# A table of mean nearest-neighbour distance and in-plane Young's modulus for single layers

We start with a table of 12 single layers. Its columns show the mean nearest-neighbour distance and in-plane Young's modulus, each calculated with MACE at the MACE-MPA-0 level.

| crystal | mean nearest-neighbour distance (Å) | in-plane Young's modulus (N/m) |
|---|---|---|
| Ba3SrI4F4 | 2.9239 | 32.56 |
| BiSbSe3 | 2.8869 | 45.05 |
| BaSr3I4F4 | 2.8574 | 38.51 |
| SnSe2 | 2.7427 | 49.51 |
| TaSe2 | 2.6104 | 66.35 |
| NbSeS | 2.5308 | 66.42 |
| Al2TeS | 2.5080 | 47.75 |
| TiSnS4 | 2.4907 | 55.38 |
| SnO2 | 2.1248 | 109.69 |
| ZnSnO2 | 2.0746 | 38.38 |
| AlN | 1.8040 | 104.65 |
| C | 1.4152 | 283.86 |

There is a tendency here: the higher the in-plane Young's modulus, the smaller the mean nearest-neighbour distance. It does not hold for every pair. Not every pair follows this. The mean nearest-neighbour distance of TaSe2 (2.6104 Å) is larger than that of ZnSnO2 (2.0746 Å), even though TaSe2 has a higher in-plane Young's modulus, 66.35 N/m against 38.38 N/m. Of the crystals in the table, C has the highest in-plane Young's modulus, at 283.86 N/m, and Ba3SrI4F4 has the lowest, at 32.56 N/m.